# Calculated Fermi velocity and lattice parameter a of crystals of space group I4/mmm that contain gold

We calculated the Fermi velocity and lattice parameter a of 14 crystals of space group I4/mmm that contain gold with PBEsol in SIESTA. The results are collected in the table below.

| crystal | mean Fermi velocity (×10⁵ m/s) | a (Å) |
|---|---|---|
| CuAu2 | 10.502 | 2.850 |
| Hf2Au | 5.052 | 3.207 |
| MnAu2 | 8.533 | 3.309 |
| Au2Pd | 9.461 | 3.312 |
| AlAu2 | 11.774 | 3.329 |
| AgAu2 | 12.142 | 3.362 |
| HfAu2 | 3.090 | 3.505 |
| LuAu2 | 7.342 | 3.591 |
| Cu3Au | 10.727 | 3.715 |
| AuPd3 | 2.454 | 3.913 |
| AuPt3 | 3.144 | 3.962 |
| Ag3Au | 13.303 | 4.073 |
| Au3Pt | 9.622 | 4.196 |
| CaAu3 | 9.043 | 4.286 |

The Fermi velocity is highest for Ag3Au, at 13.303 ×10⁵ m/s, and lowest for AuPd3, at 2.454 ×10⁵ m/s. The lattice parameter a does not follow the Fermi velocity in any clear way for these crystals. Although Au2Pd and Au3Pt are almost equal in Fermi velocity (9.461 ×10⁵ m/s, 9.622 ×10⁵ m/s), they differ clearly in lattice parameter a (3.312 Å, 4.196 Å).